**Calculated work function, surface energy and density of states near the Fermi level for films with (001) faces**

For 6 films with (001) faces, the table gives the work function, surface energy and density of states near the Fermi level as calculated with PBE in Quantum ESPRESSO 7.5.

| crystal | crystal structure | film | work function (eV) | surface energy (J/m²) | DOS within 0.2 eV of the Fermi level (states/eV per atom) |
|---|---|---|---|---|---|
| SnTeS(001) | F-43m | 11.3 Å | 5.16 | 0.155 | 0.3 |
| Al4Ni(001) | I4/m | 9.7 Å | 4.19 | 0.895 | 0.3 |
| Mg2Ag5(001) | C2/m | 13.2 Å | 4.07 | 0.993 | 0.3 |
| Cu2Rh(001) | I4/mmm | 10.9 Å | 4.51 | 1.575 | 1.2 |
| RuO2(001) | rutile | 9.4 Å | 4.46 | 1.613 | 0.5 |
| FeCoNi(001) | P2/m | 18.2 Å | 5.02 | 2.362 | 0.9 |

A higher surface energy tends to go with a higher density of states near the Fermi level. RuO2(001) and Cu2Rh(001) are an exception. With 1.613 J/m² against 1.575 J/m², RuO2(001) has the higher surface energy, yet its density of states near the Fermi level of 0.5 states/eV per atom is lower than the 1.2 states/eV per atom of Cu2Rh(001).